The table lists volumes per atom for 7 crystals of space group Cmmm, calculated with PBEsol in VASP 6.6.1. Unlike the other quantities, the mean atomic mass requires no calculation beyond the formula.

| crystal | mean atomic mass (u) | volume per atom (Å³) |
|---|---|---|
| NbW3O8 | 64 | 11.2 |
| Nb3VO8 | 38 | 11.3 |
| Ni3IrSi8 | 49 | 13.6 |
| Ti2GeO | 46 | 14.0 |
| La2YTaO7 | 60 | 14.4 |
| TiNi2PdSi8 | 41 | 14.5 |
| AgSn3 | 116 | 23.9 |

NbW3O8 has the smallest volume per atom in the table, at 11.2 Å³. The largest volume per atom, 23.9 Å³, is found for AgSn3. Between volume per atom and mean atomic mass there is no evident correlation here. For the 4 entries that contain oxygen, the mean volume per atom is 12.7 Å³, compared with 17.3 Å³ for all other entries.